# Crystals that contain platinum: calculated density and formation energy

In the table, calculated values of the density and formation energy are given for 7 crystals that contain platinum. The calculations were performed with the unnamed plane-wave code at the PBE level.

| crystal | structure | density (g/cm³) | formation energy (eV/atom) |
|---|---|---|---|
| Co2PdPtSi2Ge2 | Pm | 9.1 | −0.4464 |
| Ni4PtSi3 | R3 | 8.8 | −0.4406 |
| TiNi2PtSi4 | Pm | 7.0 | −0.4268 |
| Pt4Bi3Sb5 | R3 | 11.3 | −0.3672 |
| Fe4Co3Pt | P4/mmm | 10.1 | −0.0519 |
| Au3Pt5 | I4/mmm | 19.8 | 0.0574 |
| Cu5Pt3 | P-6m2 | 13.2 | 0.0641 |

The extremes of the density are given by Au3Pt5 with 19.8 g/cm³ at the upper end and by TiNi2PtSi4 with 7.0 g/cm³ at the lower end. A tendency is observed for the formation energy to be higher where the density is higher. Not every pair fits. For Co2PdPtSi2Ge2 the density is 9.1 g/cm³ and the formation energy is −0.4464 eV/atom. For TiNi2PtSi4 they are 7.0 g/cm³ and −0.4268 eV/atom. The formation energy of Co2PdPtSi2Ge2 is lower, although its density is higher. The mean density is 8.3 g/cm³ for the 3 crystals that contain silicon and 13.6 g/cm³ for those that do not. It is known that PBE usually gives slightly larger volumes than measured, which leads to slightly too low densities.